# Comparing degree of spin polarisation near the Fermi level and volume per atom in crystals of two elements

The table below collects the degree of spin polarisation near the Fermi level and volume per atom for 11 crystals of two elements, computed with PBEsol in Quantum ESPRESSO.

```
crystal,degree of spin polarisation (%),volume per atom (Å³)
CoH3 (ReO3 type),81,7.4
CrO2 (P4_2/mnm),100,9.3
TiN (WC type),28,9.5
FeCo2 (CdI2 type),57,10.7
Ti2O3 (R3m),15,10.7
FeF2 (rutile),100,11.7
NiPt (WC type),75,13.0
FeMo (CsCl type),46,13.1
NiPd3 (Cu3Au type),54,13.7
VSe (rock salt),83,17.5
La2Co3 (Cmce),30,18.2
```

There is no obvious connection in this table between the volume per atom of a crystal and its degree of spin polarisation near the Fermi level.